**Calculated work function and density of states near the Fermi level for films with (110) faces**

Below are the work function and density of states near the Fermi level of 17 films with (110) faces, each calculated with optB88-vdW using SIESTA 5.4.2. Structures had been relaxed with PBEsol prior to these runs.

```
crystal          crystal structure                    film  work function (eV)  DOS within 0.2 eV of the Fermi level (states/eV per atom)
LaC2(110)                   I4/mmm                   8.3 Å               2.475                                                       0.32
Hf4CuAu(110)                     –  9 Å, Cu at the surface               3.330                                                       1.25
Hf4ZnAu(110)                     –  9 Å, Zn at the surface               3.550                                                       1.39
Hf2Au(110)                       –  9 Å, Au at the surface               3.577                                                       1.34
MgZrInRu(110)                 P4mm                  11.6 Å               3.822                                                       0.71
HfTiSi4(110)                  F222                   6.3 Å               3.944                                                       0.52
HfTiSi2Ge2(110)               F222                   8.6 Å               3.998                                                       0.61
Hf4CdAu(110)                     –  9 Å, Cd at the surface               4.009                                                       1.29
TiNbRu2(110)               Heusler                   4.4 Å               4.126                                                       0.85
V2W3(110)                     C2/m                  12.3 Å               4.152                                                       0.81
MnFeNiPd(110)                 P4mm                   7.6 Å               4.391                                                       0.72
NbNiSi(110)           half-Heusler                   9.9 Å               4.429                                                       0.45
Ni2AgSn(110)               Heusler                   8.6 Å               4.618                                                       0.63
CdCoIrSi(110)                 P4mm                   8.0 Å               4.698                                                       0.70
AlPd(110)                CsCl type                  10.8 Å               4.725                                                       0.33
Fe2NiPt(110)                  Pmmm                   6.3 Å               4.938                                                       0.83
FeNiPt2(110)                  Pmmm                   6.5 Å               5.204                                                       1.07
```

For work function, the range runs from 2.475 eV for LaC2(110) up to 5.204 eV for FeNiPt2(110). Across this table, knowing the work function says little about the density of states near the Fermi level. HfTiSi4(110) and Hf4CdAu(110) have nearly the same work function (3.944 eV and 4.009 eV), but clearly different densities of states near the Fermi level: 0.52 states/eV per atom and 1.29 states/eV per atom. Averaged over the 3 crystals that contain iron, the work function is 4.844 eV, against 3.961 eV for the rest.